Crystals that contain boron: band gaps

Table of band gaps for 9 crystals that contain boron. The calculations were done in VASP with r2SCAN. The crystal structures were relaxed beforehand with rev-vdW-DF2. Mean atomic mass is worked out from the formula, not computed in the runs.

```
crystal,structure,band gap (eV),mean atomic mass (u)
BN,R3m,4.6,12
AlB3P4,Pmm2,1.0,23
GaB5P2N4,Cm,0.9,20
InBN2,Amm2,0.8,38
AlB5P2N4,Cm,0.7,17
InB5P2N4,Cm,0.0,24
AlGaBSb3,Cm,0.0,79
B3SbN4,Pmm2,0.0,26
InAgB2C2,P-3m1,0.0,45
```

There is a general tendency for a larger band gap to come with a lower mean atomic mass. Compare AlB3P4 with AlB5P2N4: band gap is 1.0 eV and 0.7 eV, mean atomic mass is 23 u and 17 u. So AlB3P4 has the larger band gap but the higher mean atomic mass. InBN2 and InB5P2N4 are another exception: InBN2 has the larger band gap (0.8 eV against 0.0 eV), yet its mean atomic mass is higher than that of InB5P2N4 (38 u against 24 u).